**Summary of lattice parameter a and lattice thermal conductivity at 300 K across crystals of space group Pm-3m**

You'll find 7 crystals of space group Pm-3m listed below together with their lattice parameter a and lattice thermal conductivity at 300 K, each calculated with PET-MAD-S 1.6 using UPET 0.3.1.

\begin{tabular}{lrr}
\hline
crystal & a (Å) & lattice thermal conductivity at 300 K (W/(m K)) \\
\hline
Sr3CaS4 & 5.97 & 9 \\
SrCa3S4 & 5.80 & 11 \\
Ca3AsCl3 & 5.75 & 4 \\
Ca3PCl3 & 5.69 & 4 \\
CaMg3S4 & 5.35 & 8 \\
Sr3BiN & 5.22 & 3 \\
Sr3SbN & 5.18 & 3 \\
\hline
\end{tabular}

The table suggests that the lattice thermal conductivity at 300 K tends to be higher in crystals whose lattice parameter a is larger, at least as a rule. There are exceptions, such as Ca3AsCl3 compared with CaMg3S4. The lattice parameter a is larger for Ca3AsCl3, at 5.75 Å rather than 5.35 Å, and yet the lattice thermal conductivity at 300 K is lower, at 4 W/(m K) rather than 8 W/(m K). Averaged over the 3 crystals that contain sulfur, the lattice thermal conductivity at 300 K is 9 W/(m K). For the others it is 4 W/(m K).